## Values of density of states near the Fermi level, volume per atom, density and Fermi velocity in crystals that contain vanadium

The table below lists the density of states near the Fermi level, volume per atom, density and Fermi velocity of 13 crystals that contain vanadium, all calculated with PBE in GPAW.

| crystal | structure | DOS within 0.2 eV of the Fermi level (states/eV per atom) | volume per atom (Å³) | density (g/cm³) | mean Fermi velocity (×10⁵ m/s) |
|---|---|---|---|---|---|
| V2BC | P4/mmm | 0.465 | 9.414 | 5.50 | 3.675 |
| VH2 | fluorite | 0.497 | 6.268 | 4.68 | 3.286 |
| V2C | P-3m1 | 0.533 | 10.974 | 5.74 | 2.109 |
| LiVO2 | R-3m | 0.572 | 8.641 | 4.32 | 2.697 |
| VWB2 | Pmm2 | 0.586 | 10.821 | 9.84 | 3.904 |
| V2PN | R-3m | 0.707 | 11.241 | 5.42 | 2.538 |
| VMnAs2 | P-3m1 | 0.742 | 15.884 | 6.68 | 2.605 |
| NbVB | P3m1 | 0.808 | 13.194 | 6.49 | 3.091 |
| TaVW2 | P4/mmm | 0.812 | 15.954 | 15.60 | 5.518 |
| VNiP | half-Heusler | 0.878 | 13.543 | 5.75 | 1.678 |
| HfVGe2 | P4/mmm | 0.891 | 18.428 | 8.44 | 2.173 |
| TaVSiC | R3m | 0.904 | 13.004 | 8.68 | 3.470 |
| VRuSi | half-Heusler | 1.554 | 15.606 | 6.39 | 2.197 |

VRuSi has the highest density of states near the Fermi level in the table, at 1.554 states/eV per atom. The lowest density of states near the Fermi level belongs to V2BC, at 0.465 states/eV per atom. There is a tendency for a higher density of states near the Fermi level to go with a larger volume per atom. It is a tendency, not a strict rule. An example that does not fit is TaVSiC, whose density of states near the Fermi level of 0.904 states/eV per atom is higher than the 0.742 states/eV per atom of VMnAs2, while its volume per atom, at 13.004 Å³, is smaller than the 15.884 Å³ of VMnAs2. With a density of states near the Fermi level of 0.878 states/eV per atom, VNiP is very close to HfVGe2 at 0.891 states/eV per atom. Even so, the volume per atom of VNiP is 13.543 Å³, clearly apart from the 18.428 Å³ of HfVGe2.